## Band gaps of crystals that contain nitrogen

The table below lists the band gaps of 6 crystals that contain nitrogen, as calculated with G0W0@PBE in VASP 6.6.1. Relaxation of the crystal structures had been carried out with LDA in advance. It should be noted that the mean atomic mass is taken from the formula rather than from the calculations.

\begin{tabular}{lrrr}
\hline
crystal & structure & band gap (eV) & mean atomic mass (u) \\
\hline
BN & wurtzite & 6.696 & 12 \\
AlN & wurtzite & 5.992 & 20 \\
ScAl4GaN6 & P3m1 & 4.295 & 26 \\
YAl4GaN6 & P3m1 & 3.604 & 29 \\
GaN & wurtzite & 3.267 & 42 \\
ScInN2 & P4/mmm & 1.403 & 47 \\
\hline
\end{tabular}

Without exception, the ranking of the crystals by mean atomic mass is the reverse of their ranking by band gap. The largest band gap in the table is found for BN (6.696 eV), the smallest for ScInN2 (1.403 eV). Along BN 6.696 eV, AlN 5.992 eV, GaN 3.267 eV, where only one element moves down its group, each step is accompanied by a fall in the band gap.